**Crystals with the half-Heusler structure: calculated band gaps**

We calculated the band gaps of 8 crystals with the half-Heusler structure with mBJ in VASP. The table gives the values. All structures used here had first been relaxed with PBEsol. The mean atomic mass was derived from the formula of each crystal rather than calculated.

```
crystal  mean atomic mass (u)  band gap (eV)
LuPtSb                    164          0.253
LuPdSb                    134          0.186
ZrPtGe                    120          1.366
LuNiSb                    118          0.216
ScNiSb                     75          0.276
ZrNiGe                     74          0.674
LiZnAs                     49          1.758
LiMgAs                     35          2.074
```

On the whole, the mean atomic mass was lower where the band gap was larger, although the tendency was not strict. The tendency did not hold for ZrPtGe and ScNiSb. Although the band gap of ZrPtGe was larger (1.366 eV, compared with 0.276 eV), its mean atomic mass came out higher (120 u, compared with 75 u).